**Results for crystals of space group P-1: longitudinal speed of sound, lattice parameter b, Debye temperature and bulk modulus**

The table below lists the longitudinal speed of sound, lattice parameter b, Debye temperature and bulk modulus of 8 crystals of space group P-1, calculated with PBEsol in the unnamed plane-wave code.

```
crystal	longitudinal speed of sound (km/s)	b (Å)	elastic Debye temperature (K)	bulk modulus (GPa)
LuV4AgO12	3.913	7.0954	311.5	35.06
Na3Y3Se2S4	4.775	6.9044	326.8	45.60
TaNbW2Si8	7.101	6.4533	605.8	208.72
ZrTa8Nb	4.110	5.4930	235.4	186.23
TiTa8NbMo2	4.516	5.3822	278.1	205.66
TaW12Mo	5.235	5.2377	374.0	313.41
RbKAs2F12	2.426	5.0028	181.3	11.82
KTlAs2F12	2.206	5.0015	160.7	12.58
```

At the two ends of the range in bulk modulus are RbKAs2F12, with 11.82 GPa, and TaW12Mo, with 313.41 GPa. As a rule, the crystals whose longitudinal speed of sound is higher are also those whose bulk modulus is higher. The tendency is not without exceptions. The tendency does not hold for Na3Y3Se2S4 and ZrTa8Nb: with 4.775 km/s the longitudinal speed of sound of Na3Y3Se2S4 is higher than the 4.110 km/s of ZrTa8Nb, while the bulk modulus of Na3Y3Se2S4, 45.60 GPa, is lower than that of ZrTa8Nb, 186.23 GPa. For the 4 crystals that contain tantalum, the bulk modulus averages 228.50 GPa. The corresponding figure for the other crystals is 26.27 GPa.